**Calculated band gap on the k-point mesh, net spin moment per atom and volume per atom of crystals that contain zirconium**

The table lists the band gap on the k-point mesh, net spin moment per atom and volume per atom of 15 crystals that contain zirconium, calculated with PBE+U in VASP. Zero stands for any gap under 0.1 eV.

| crystal | structure | gap on the k-point mesh (eV) | net moment per atom (μB) | volume per atom (Å³) |
|---|---|---|---|---|
| Ba4ZrMn3O12 | R-3m | 1.9 | 0.150 | 13.8 |
| Mg5ZrCr4O15 | Pmm2 | 0.7 | 0.000 | 12.8 |
| CaZrV2O8 | I-4m2 | 2.5 | 0.000 | 13.1 |
| ZrCo2O5 | Cmcm | 1.2 | 0.000 | 12.4 |
| Mg2Zr2Cr2O9 | P-3c1 | 3.5 | 0.000 | 11.3 |
| ZrVO4 | Pnna | 1.5 | 0.167 | 10.7 |
| ZrMnTlF7 | Cmcm | 4.7 | 0.500 | 15.9 |
| Zr2MnTlF11 | C2/m | 4.1 | 0.333 | 16.9 |
| GdZrBi4 | Pnnm | 0.0 | 1.192 | 29.8 |
| Ba2ZrMnO6 | Fm-3m | 1.7 | 0.000 | 13.5 |
| ZrNb2CoO8 | P2 | 2.5 | 0.250 | 12.1 |
| KZrMnF7 | Cmcm | 4.6 | 0.500 | 15.5 |
| Zr2Fe3CoO8 | C2/c | 2.3 | 0.071 | 12.5 |
| GdZrPt6 | P6_3/mmc | 0.0 | 0.878 | 17.2 |
| LiZrFeO4 | Imma | 2.3 | 0.000 | 12.1 |

- For the 10 crystals that contain oxygen, the mean net spin moment per atom comes to 0.064 μB. The other crystals average 0.681 μB.
- The volume per atom is usually larger where the net spin moment per atom is larger.
- Exceptions exist. One is ZrVO4, whose net spin moment per atom of 0.167 μB is larger than the 0.000 μB of Mg5ZrCr4O15, while its volume per atom of 10.7 Å³ is smaller than the 12.8 Å³ of Mg5ZrCr4O15.